Table of elastic constant C12, Young's modulus, Debye temperature and mean nearest-neighbour distance for crystals that contain tantalum

For 7 crystals that contain tantalum we calculated the elastic constant C12, Young's modulus, Debye temperature and mean nearest-neighbour distance with MACE-MPA-0 in MACE 0.3.16, and the results are gathered in the table below.

\begin{tabular}{lrrrr}
\hline
crystal & C12 (GPa) & Young's modulus (GPa) & elastic Debye temperature (K) & mean nearest-neighbour distance (Å) \\
\hline
TaNb5N6 (P-6) & 282.6 & 272.3 & 501.23 & 2.0828 \\
TaC (WC type) & 223.6 & 242.5 & 375.73 & 2.2754 \\
Ta3Pt (Pm-3n) & 210.6 & 282.9 & 314.52 & 2.6514 \\
Ta5V5N12 (P321) & 160.8 & 297.6 & 528.24 & 2.0476 \\
TiTaC (P-3m1) & 117.0 & 190.4 & 376.79 & 2.1550 \\
Ba2TaGaO6 (P4/mmm) & 92.6 & 213.2 & 465.84 & 2.1665 \\
YTaNi2Sn2 (R3m) & 81.3 & 141.0 & 306.25 & 2.5582 \\
\hline
\end{tabular}

On the whole, the Debye temperature runs against the mean nearest-neighbour distance: where the mean nearest-neighbour distance is larger, the Debye temperature tends to be lower. Ta3Pt and YTaNi2Sn2 break the pattern: Ta3Pt has the larger mean nearest-neighbour distance of the two (2.6514 Å versus 2.5582 Å), and still its Debye temperature (314.52 K) is higher than that of YTaNi2Sn2 (306.25 K). Looking at the mean nearest-neighbour distance, the values span from 2.0476 Å for Ta5V5N12 to 2.6514 Å for Ta3Pt.